## Point defects in crystals that contain silicon: gap between filled and empty levels and maximum atomic spin moment

This entry collects the gap between filled and empty levels and maximum atomic spin moment of 10 point defects in crystals that contain silicon. The values are results of PBE calculations performed with VASP. The crystal structures had previously been relaxed with PBEsol, and these calculations were made on the relaxed structures.

| crystal | crystal structure | defect | gap between filled and empty levels (eV) | max. spin moment of an atom (μB) |
|---|---|---|---|---|
| SiGe5 | C222_1 | Mn-doped, cell of 24 atoms | 0.000 | 3.13 |
| TiSiO4 | P2/c | 12.5% N | 0.586 | 0.53 |
| SnSiO4 | P-42_1m | Si vacancy, cell of 23 atoms | 0.000 | 0.53 |
| Si3Ge3N8 | R3 | Si vacancy, cell of 27 atoms | 0.025 | 0.49 |
| SiGeO4 | P2_1/c | Ag-doped, cell of 36 atoms | 0.331 | 0.37 |
| SiO2 | I-4m2 | 10% Bi | 0.618 | 0.25 |
| Si3N4 | P31c | Sb-doped, cell of 28 atoms | 0.141 | 0.22 |
| Y2Si2O7 | C2/m | Sb-doped, cell of 33 atoms | 0.635 | 0.21 |
| ZrHf2Si3N8 | P1 | N vacancy (site 8 of 8), cell of 27 atoms | 0.089 | 0.18 |
| Zn2SiO4 | I-42d | In-doped, cell of 28 atoms | 0.000 | 0.12 |

The mean gap between filled and empty levels is 0.362 eV for the 6 crystals that contain oxygen, as against 0.064 eV for the rest of the table. No clear relation between the maximum atomic spin moment and the gap between filled and empty levels can be discerned in this table.